The table lists the densities of states near the Fermi level of 6 crystals of space group P-3m1 that contain phosphorus, calculated with WC in FLEUR. Before these calculations, all structures had been relaxed with PBEsol. Mean atomic masses come from the formulas, not from the calculations.

```
crystal  DOS within 0.2 eV of the Fermi level (states/eV per atom)  mean atomic mass (u)
HfCu2P2                                                      0.129                  73.5
CaMn2P2                                                      0.665                  42.4
ZrCu2P2                                                      0.143                  56.1
BaMn2P2                                                      0.722                  61.8
EuMn2P2                                                      0.842                  64.8
SrMn2P2                                                      0.684                  51.9
```

Sorting the crystals by mean atomic mass reveals no clear pattern in the density of states near the Fermi level. Of all entries, EuMn2P2 has the highest density of states near the Fermi level (0.842 states/eV per atom) and HfCu2P2 the lowest (0.129 states/eV per atom).